# Mean nearest-neighbour distance and density of crystals that contain oxygen

This entry collects mean nearest-neighbour distance and density of 11 crystals that contain oxygen. We calculated everything with MACE-MPA-0+D3(BJ), using MACE. For the mean atomic mass, the formula is all we need, so it isn't a result of the calculations.

```
crystal	structure	mean atomic mass (u)	mean nearest-neighbour distance (Å)	density (g/cm³)
LiMnO2	P-1	23.5	1.9954	4.1
ScAlO3	R-3c	24.0	1.9123	4.2
YAgH4O4	P2/m	26.5	1.2530	4.1
LuScSi2O7	C2	35.3	1.7282	4.9
MgZn3O4	Pmm2	35.6	1.9807	4.9
SrTiO3	R3c	36.7	2.0525	5.1
NaZr2BiO6	R3	51.0	2.1287	6.1
Sn4BiSb3O14	R-3m	57.9	2.1286	7.2
HfSnO4	P-4m2	60.2	2.0537	8.9
ZnBi2O6	Pmn2_1	64.4	2.1075	7.8
HgO	zinc blende	108.3	2.2828	9.8
```

On the whole, crystals with a higher density also have a higher mean atomic mass, though not every pair follows this. Compare ScAlO3 with YAgH4O4: density is 4.2 g/cm³ and 4.1 g/cm³, mean atomic mass is 24.0 u and 26.5 u. So ScAlO3 has the higher density but the lower mean atomic mass. Mean atomic mass divided by volume per atom gives the density. In u and Å³, a factor of 1.6605 converts this to g/cm³.